### The volume per atom and density of states near the Fermi level of crystals of four elements from calculation

Listed in the table are the volume per atom and density of states near the Fermi level of 9 crystals of four elements, computed with PBEsol using the VASP code. The mean atomic mass, by contrast, is not a result of the calculations. It can be found from the formula.

| crystal | structure | volume per atom (Å³) | mean atomic mass (u) | DOS within 0.2 eV of the Fermi level (states/eV per atom) |
|---|---|---|---|---|
| Li2ZrMoO4 | P-6m2 | 9.809 | 33 | 0.653 |
| LaYTi2O6 | P4/mmm | 11.629 | 42 | 0.393 |
| LaScCuO4 | I4mm | 11.942 | 44 | 0.175 |
| BaCaRu2O6 | Pm | 12.180 | 48 | 0.547 |
| AlFeNi3Pd3 | P-4m2 | 12.494 | 72 | 0.757 |
| TiTaCo5Ru | Pmm2 | 11.736 | 78 | 1.157 |
| Zr2Hf3CN4 | R3m | 11.709 | 79 | 0.307 |
| In2Au2Te3O3 | C2 | 21.342 | 105 | 0.195 |
| InAg4Sn2Sb | I4/mmm | 22.826 | 113 | 0.460 |

A larger volume per atom and a higher mean atomic mass tend to go together in these crystals, even if not every crystal fits the pattern. Look at BaCaRu2O6 and Zr2Hf3CN4 to see that the rule is not strict: BaCaRu2O6 has a larger volume per atom (12.180 Å³ against 11.709 Å³), but a lower mean atomic mass (48 u against 79 u).

Although the volume per atom is almost equal for LaScCuO4 (11.942 Å³) and Zr2Hf3CN4 (11.709 Å³), their mean atomic mass differs clearly, 44 u against 79 u. At one end of the range is InAg4Sn2Sb, whose volume per atom is largest in the table at 22.826 Å³, and at the other end is Li2ZrMoO4, whose volume per atom is smallest, at 9.809 Å³.